We ran LDA calculations in CP2K for 12 films that contain sulfur. The table shows the resulting electron affinity, ionisation energy and band gap. Before these calculations, all structures had been relaxed with r2SCAN.

```
crystal          crystal structure    film  electron affinity (eV)  ionisation energy (eV)  band gap (eV)
LaCuSO(100)                 P4/nmm   5.9 Å                     2.9                     3.8          0.891
La2SO2(11-20)                P-3m1   6.0 Å                     2.0                     4.1          2.068
Mg3Se2S(10-10)               P-3m1   9.8 Å                     4.1                     4.5          0.434
Pb5Se2S3(11-20)               R-3m   8.5 Å                     3.7                     4.8          1.070
ScTlS2(11-20)             P6_3/mmc   7.5 Å                     3.3                     5.0          1.716
CdPbSeS(11-20)                 R3m   8.1 Å                     3.7                     5.0          1.367
Zn5TeS4(100)                 I-4m2   7.8 Å                     3.8                     5.2          1.381
MgS2(11-20)                   R-3m   3.9 Å                     4.3                     5.7          1.489
ZnCd2Se2S(100)               I-4m2  10.5 Å                     4.5                     5.8          1.258
CdBiS2Br(010)                 C2/m   6.0 Å                     4.9                     5.8          0.816
Zn5SeS4(100)                  Imm2   7.7 Å                     3.8                     6.0          2.243
MgCdS2(11-20)                 P3m1   8.2 Å                     4.1                     6.4          2.320
```

The electron affinity ranges from 2.0 eV for La2SO2(11-20) to 4.9 eV for CdBiS2Br(010). A larger electron affinity mostly goes with a higher ionisation energy here.

An example against the trend: MgS2(11-20) has an electron affinity of 4.3 eV, Zn5SeS4(100) one of 3.8 eV. The ionisation energy of MgS2(11-20) is 5.7 eV, which is lower than 6.0 eV for Zn5SeS4(100). Averaged over the 4 crystals that contain cadmium, the electron affinity is 4.3 eV. For the rest it is 3.5 eV.